Computed band gaps across crystals of four elements

Below are 7 crystals of four elements with their band gaps, as calculated in GPAW with r2SCAN. The crystal structures had been relaxed with PBE before these calculations. Unlike the other columns, the mean atomic mass needs no calculation beyond the formula.

```
crystal,structure,mean atomic mass (u),band gap (eV)
Ca2TaBiO6,I4/m,56.61,2.83
ScAlGaN3,Imm2,30.61,2.09
GaInAsP,I2_12_12_1,72.61,0.64
K2Sn2SbP,P3m1,78.06,0.37
Al3Ga3Sb2As4,Pm,69.44,0.26
Ti2CoCu3W2,I4mm,89.12,0.00
LuZnAlPd,F-43m,93.44,0.00
```

There is a rough trend that the mean atomic mass is lower where the band gap is larger. The trend breaks for Ca2TaBiO6 and ScAlGaN3. Ca2TaBiO6 has a band gap of 2.83 eV and ScAlGaN3 one of 2.09 eV, yet the mean atomic mass is 56.61 u for Ca2TaBiO6 and 30.61 u for ScAlGaN3, so higher for Ca2TaBiO6.